Calculations with PBEsol+SOC in VASP 6.6.1 yielded the density of states near the Fermi level, net spin moment per atom and work function of 7 films that contain iron, which are listed below. These calculations were performed on structures relaxed earlier with PBEsol.

\begin{tabular}{lrrrrr}
\hline
crystal & crystal structure & film & DOS within 0.2 eV of the Fermi level (states/eV per atom) & net moment per atom (μB) & work function (eV) \\
\hline
Mn2Fe5Si7(110) & – & 14 Å, Mn at the surface & 0.48 & 0.20 & 4.9 \\
AlFe4Si2(001) & – & 10 Å, Si at the surface & 0.59 & 1.21 & 4.5 \\
Al3Fe4(001) & – & 10 Å, Al at the surface & 0.72 & 1.11 & 3.7 \\
Fe2Si(11-20) & P-3m1 & 3.9 Å & 0.88 & 1.26 & 4.8 \\
FeNi(110) & P4/mmm & 8.7 Å & 0.89 & 1.68 & 4.7 \\
FeNi3(311) & Cu3Au type & 4.2 Å & 1.08 & 1.25 & 4.8 \\
FeCoNi(0001) & – & 12 Å, Fe at the surface & 1.46 & 1.55 & 5.3 \\
\hline
\end{tabular}

For most of the crystals, a larger net spin moment per atom goes together with a higher density of states near the Fermi level. One departure from the trend involves AlFe4Si2(001) and Al3Fe4(001): AlFe4Si2(001) has the larger net spin moment per atom of the two (1.21 μB versus 1.11 μB) but the lower density of states near the Fermi level (0.59 states/eV per atom versus 0.72 states/eV per atom). Averaged over the 3 crystals that contain nickel, the density of states near the Fermi level is 1.14 states/eV per atom, and over the others 0.67 states/eV per atom.